Results for crystals that contain tungsten, density of states near the Fermi level, density and mean nearest-neighbour distance

Below you'll find density of states near the Fermi level, density and mean nearest-neighbour distance of 7 crystals that contain tungsten, as calculated with SCAN in VASP 6.6.1.

```
crystal   structure  DOS within 0.2 eV of the Fermi level (states/eV per atom)  density (g/cm³)  mean nearest-neighbour distance (Å)
TaW4           R-3m                                                      0.363           19.245                                2.720
NbW2         I4/mmm                                                      0.382           15.682                                2.736
Ru2W3Mo        Amm2                                                      0.745           15.674                                2.687
Hf2RuWN4       Pmmm                                                      0.438           13.586                                2.192
TaCo6W        P-6m2                                                      0.853           13.237                                2.450
TiW            Cmmm                                                      1.298           12.303                                2.715
TiNbW2C4       Pmm2                                                      0.522           10.752                                2.182
```

For TaW4 the density of states near the Fermi level is 0.363 states/eV per atom, the lowest in the set, whereas TiW reaches 1.298 states/eV per atom, the highest. By and large, the density is lower for crystals whose density of states near the Fermi level is higher. An exception shows up with TaCo6W, whose density of states near the Fermi level of 0.853 states/eV per atom is higher than that of TiNbW2C4 (0.522 states/eV per atom). Its density, 13.237 g/cm³, is nonetheless higher than the 10.752 g/cm³ of TiNbW2C4.